We compute the net spin moments per atom of 8 crystals of three elements with PBE, using CP2K, and collect the results in the table below. The geometries stem from an earlier relaxation at the PBEsol level. We derive the mean atomic mass from each formula, independently of the calculations.

```json
[
  {"crystal": "Fe5Co3Pt2 (P4/mmm)", "net moment per atom (μB)": 2.02, "mean atomic mass (u)": 84.6},
  {"crystal": "GaFeO3 (R3c)", "net moment per atom (μB)": 1.00, "mean atomic mass (u)": 34.7},
  {"crystal": "Co6Si5Ge (Pmm2)", "net moment per atom (μB)": 0.22, "mean atomic mass (u)": 47.2},
  {"crystal": "MnFe2Ni9 (Cmmm)", "net moment per atom (μB)": 1.24, "mean atomic mass (u)": 57.9},
  {"crystal": "Mg4ReN4 (P-43m)", "net moment per atom (μB)": 0.23, "mean atomic mass (u)": 37.7},
  {"crystal": "NaCoF4 (Cmmm)", "net moment per atom (μB)": 0.67, "mean atomic mass (u)": 26.3},
  {"crystal": "CrNiP (P-62m)", "net moment per atom (μB)": 0.39, "mean atomic mass (u)": 47.2},
  {"crystal": "MnFeNi2 (P4/mmm)", "net moment per atom (μB)": 0.00, "mean atomic mass (u)": 57.0}
]
```

With 2.02 μB, Fe5Co3Pt2 reaches the largest net spin moment per atom of the set. MnFeNi2 marks the other end with 0.00 μB. The entries do not reveal a consistent dependence of the mean atomic mass on the net spin moment per atom. The 4 crystals that contain iron have a mean net spin moment per atom of 1.06 μB, and the remaining ones a mean net spin moment per atom of 0.38 μB.